GPAW was used with PBEsol+D3(BJ) to calculate the change in volume per atom and maximum gap near the Fermi level of 9 point defects in crystals that contain gallium. The table gives the results.

```
crystal      crystal structure                      defect  change in volume (%)  max. gap near the Fermi level (eV)
GaP                zinc blende                      25% Se                   4.3                                1.00
Al5GaAs3P3                P3m1   S-doped, cell of 36 atoms                  -0.3                                0.84
Al5GaN6                     R3                     16.7% C                   2.8                                2.75
GaAlP2                    P3m1  Si-doped, cell of 36 atoms                   0.5                                1.16
GaInP2                    P3m1                      25% Cd                  -0.7                                0.77
Ga2AsP                     R3m                    12.5% Si                  -0.9                                0.54
NaGaH4                    Cmcm  Mg-doped, cell of 36 atoms                  -2.2                                3.18
AlGa2AsP2                 P3m1  Si-doped, cell of 24 atoms                  -0.8                                1.15
Al2Ga4As3P3               P3m1  Si-doped, cell of 36 atoms                   0.4                                0.89
```

In change in volume per atom, GaP with 25% Se leads the table with 4.3 %. Mg-doped NaGaH4 comes last with -2.2 %. The table shows no clear relation between the change in volume per atom and the maximum gap near the Fermi level.